### Films with (010) faces: surface energy and maximum atomic spin moment

The table lists the surface energy and maximum atomic spin moment of 7 films with (010) faces, calculated with PBEsol in VASP.

```
crystal,crystal structure,film,surface energy (J/m²),max. spin moment of an atom (μB)
FeB4(010),Pnnm,7.9 Å,3.950,0.458
AlCo2Ir(010),Immm,4.1 Å,2.183,1.489
MnFeP2(010),Pmn2_1,10.4 Å,2.950,1.947
Fe3NiSi2(010),Amm2,3.9 Å,1.829,2.092
FeMo(010),Cmme,6.3 Å,2.845,2.320
Zr2Ti2CrN5(010),Immm,6.5 Å,1.438,2.849
La2FeS2O2(010),C2/m,5.8 Å,0.935,3.253
```

On the whole, the surface energy is lower where the maximum atomic spin moment is larger. Compare MnFeP2(010) with AlCo2Ir(010). The maximum atomic spin moment of MnFeP2(010) is larger (1.947 μB against 1.489 μB), while its surface energy is higher (2.950 J/m² against 2.183 J/m²). Looking at the surface energy column, the highest value belongs to FeB4(010) (3.950 J/m²) and the lowest to La2FeS2O2(010) (0.935 J/m²).